For 15 bismuth-doped crystals that contain sulfur, the change in volume per atom and distance to the site's neighbours were calculated with MACE-MPA-0+D3(BJ) using MACE, and the values are given below.

| crystal | crystal structure | defect | change in volume (%) | mean distance to neighbours (Å) |
|---|---|---|---|---|
| W4Se5S3 | P3m1 | Bi-doped, cell of 36 atoms | 0.90 | 2.831 |
| MoSeS | P-3m1 | Bi-doped, cell of 36 atoms | 3.00 | 2.692 |
| WMoSe2S2 | P-6m2 | Bi-doped, cell of 24 atoms | 4.01 | 2.668 |
| Mo2TeSeS2 | P3m1 | Bi-doped, cell of 24 atoms | 1.58 | 2.849 |
| In4Te2SeS | P3m1 | Bi-doped, cell of 32 atoms | 0.66 | 2.876 |
| PtSnSeS3 | P3m1 | Bi-doped, −0.8% biaxial strain in the (0001) plane, cell of 24 atoms | 1.55 | 3.035 |
| WMo3Se2S6 | P3m1 | Bi-doped, cell of 36 atoms | 1.77 | 2.833 |
| InS | R3m | Bi-doped, cell of 28 atoms | 2.67 | 2.843 |
| TiSnSeS3 | P3m1 | Bi-doped, cell of 24 atoms | 1.67 | 2.749 |
| ZrSeS | P3m1 | Bi-doped, cell of 27 atoms | 0.57 | 3.107 |
| Hf2Se3S | P3m1 | Bi-doped, cell of 24 atoms | 4.13 | 2.828 |
| Mo4SeS7 | Pm | Bi-doped, cell of 24 atoms | 3.02 | 2.637 |
| WMoSe3S | P3m1 | Bi-doped, cell of 24 atoms | 3.69 | 2.735 |
| Zn3CdS4 | P-43m | Bi-doped, cell of 32 atoms | 1.21 | 2.687 |
| ZnPS3 | C2/m | Bi-doped, cell of 30 atoms | 6.71 | 2.653 |

Crystals with a larger distance to the site's neighbours tend to have a smaller change in volume per atom. Against the trend, a larger distance to the site's neighbours is found for Bi-doped InS than for Bi-doped Zn3CdS4 (2.843 Å and 2.687 Å), whereas the change in volume per atom of Bi-doped InS is larger: 2.67 %, compared with 1.21 %.